# Computed band gaps of crystals that contain selenium

For 16 crystals that contain selenium we computed the band gaps at the G0W0@r2SCAN level in VASP 6.6.1. The results are given in the following table. We took structures that had already been relaxed with HSE06+D3. The mean atomic mass is not a calculated result. It follows directly from the formula.

| crystal | structure | band gap (eV) | mean atomic mass (u) |
|---|---|---|---|
| H2SeC4N | P2_1/c | 4.87 | 17.9 |
| Se2C | rutile | 4.89 | 56.7 |
| Se2C | P4_2/mnm | 4.82 | 56.7 |
| Se2C | Cmce | 4.71 | 56.7 |
| Se2C | Pa-3 | 5.18 | 56.7 |
| Al2TeSe | P-6m2 | 2.10 | 65.1 |
| Ga8Se5S3 | P3m1 | 2.35 | 65.6 |
| GaSe | R3m | 2.26 | 74.3 |
| AlIn2Se3 | P1 | 2.15 | 82.3 |
| Ga7InTe3Se5 | P3m1 | 1.30 | 86.3 |
| In8Se5S3 | Cm | 1.54 | 88.1 |
| InSe | R-3m | 1.33 | 96.9 |
| In2TeSe | P-6m2 | 0.91 | 109.1 |
| In2TeSe | P-3m1 | 1.14 | 109.1 |
| W2TeSe2S | P3m1 | 1.16 | 114.2 |
| Bi3SbTe4Se2 | Pm | 0.56 | 141.7 |

Looking at the band gap, Se2C (Pa-3) comes out on top with 5.18 eV, and Bi3SbTe4Se2 comes last with 0.56 eV. Crystals with a larger band gap tend to have a lower mean atomic mass, though not in every case. The trend does not hold for Se2C (Pa-3) and H2SeC4N. The band gap is 5.18 eV for Se2C (Pa-3) and 4.87 eV for H2SeC4N, while the mean atomic mass is 56.7 u for Se2C (Pa-3), which is higher than the 17.9 u of H2SeC4N. Among the 5 crystals that contain carbon, the mean band gap comes to 4.89 eV. The other crystals reach a mean of 1.53 eV.